## Worked example: mean nearest-neighbour distance, band gap and effective electron mass of crystals that contain sulfur

Let us work through a set of 8 crystals that contain sulfur. Their mean nearest-neighbour distance, band gap and effective electron mass were calculated with the unnamed plane-wave code at the PBE level and are listed below.

```json
[
  {"crystal": "GaCuSeS", "structure": "I2_12_12_1", "mean nearest-neighbour distance (Å)": 2.3495, "band gap (eV)": 0.3, "electron mass (mₑ)": 0.1},
  {"crystal": "Cd5TeSe3S", "structure": "Imm2", "mean nearest-neighbour distance (Å)": 2.6755, "band gap (eV)": 0.4, "electron mass (mₑ)": 0.1},
  {"crystal": "MgAlInS4", "structure": "Imma", "mean nearest-neighbour distance (Å)": 2.4797, "band gap (eV)": 1.7, "electron mass (mₑ)": 0.4},
  {"crystal": "Li2Ag2SO", "structure": "Immm", "mean nearest-neighbour distance (Å)": 2.1039, "band gap (eV)": 1.1, "electron mass (mₑ)": 0.3},
  {"crystal": "Li8S3O", "structure": "Pm-3m", "mean nearest-neighbour distance (Å)": 2.2647, "band gap (eV)": 3.0, "electron mass (mₑ)": 0.5},
  {"crystal": "CsK5S6", "structure": "Amm2", "mean nearest-neighbour distance (Å)": 2.6936, "band gap (eV)": 1.5, "electron mass (mₑ)": 0.5},
  {"crystal": "K4GeCS6", "structure": "P-62m", "mean nearest-neighbour distance (Å)": 2.3706, "band gap (eV)": 1.6, "electron mass (mₑ)": 1.1},
  {"crystal": "Pb4Se3S", "structure": "Pm-3m", "mean nearest-neighbour distance (Å)": 3.0864, "band gap (eV)": 0.3, "electron mass (mₑ)": 0.2}
]
```

The 3 crystals that contain selenium have a mean band gap of 0.3 eV. For the others, the mean is 1.8 eV. There is a clear tendency here: where the band gap is larger, the effective electron mass is usually larger too. An exception appears with Cd5TeSe3S and Pb4Se3S. Although Cd5TeSe3S has the larger band gap (0.4 eV against 0.3 eV), its effective electron mass of 0.1 mₑ is smaller than the 0.2 mₑ of Pb4Se3S.